Screening of sulfur vacancies: defect formation energy, maximum shift of a host atom, density of states near the Fermi level and outward shift of the neighbours

This table reports calculated defect formation energy, maximum shift of a host atom, density of states near the Fermi level and outward shift of the neighbours for 8 sulfur vacancies. All values come from PBE calculations performed in the unnamed plane-wave code.

| crystal | crystal structure | defect | defect formation energy (eV) | max. shift of a host atom (Å) | DOS within 0.4 eV of the Fermi level (states/eV per atom) | mean outward shift of neighbours (Å) |
|---|---|---|---|---|---|---|
| Nb4PC2S | P-6m2 | S vacancy, +2.4% biaxial strain in the (0001) plane, cell of 31 atoms | 2.43 | 0.06 | 0.404 | 0.02 |
| TaAgS3 | Cmcm | S vacancy (10-fold site), cell of 29 atoms | 1.69 | 1.37 | 0.236 | -0.19 |
| Co2NiS4 | spinel | S vacancy, cell of 27 atoms | 2.31 | 0.34 | 0.638 | 0.20 |
| GaCuS2 | Pmn2_1 | S vacancy (next to 1 Cu and 3 Ga), cell of 31 atoms | 2.15 | 1.13 | 0.238 | -0.30 |
| Ti2SeS | Imm2 | S vacancy, cell of 31 atoms | 4.42 | 0.06 | 0.514 | 0.04 |
| ReMoTe2S2 | Imm2 | S vacancy (next to 1 Mo and 2 Re), cell of 23 atoms | 3.64 | 0.10 | 0.469 | -0.03 |
| CuAsS | Pnma | S vacancy, cell of 23 atoms | 1.73 | 0.55 | 0.117 | 0.31 |
| Cu6SeS5 | P3m1 | S vacancy (site 1 of 5), cell of 35 atoms | 1.35 | 0.60 | 0.406 | 0.40 |

An inverse relation between defect formation energy and maximum shift of a host atom is apparent. Crystals whose defect formation energy is higher generally have a smaller maximum shift of a host atom, though not in every case. One departure from the trend concerns the S vacancy in TaAgS3 and the S vacancy in Cu6SeS5. With 1.69 eV against 1.35 eV, the S vacancy in TaAgS3 has the higher defect formation energy, but its maximum shift of a host atom (1.37 Å) is larger than that of the S vacancy in Cu6SeS5 (0.60 Å). The mean defect formation energy is 1.74 eV for the 3 entries that contain copper and 2.90 eV for all other entries.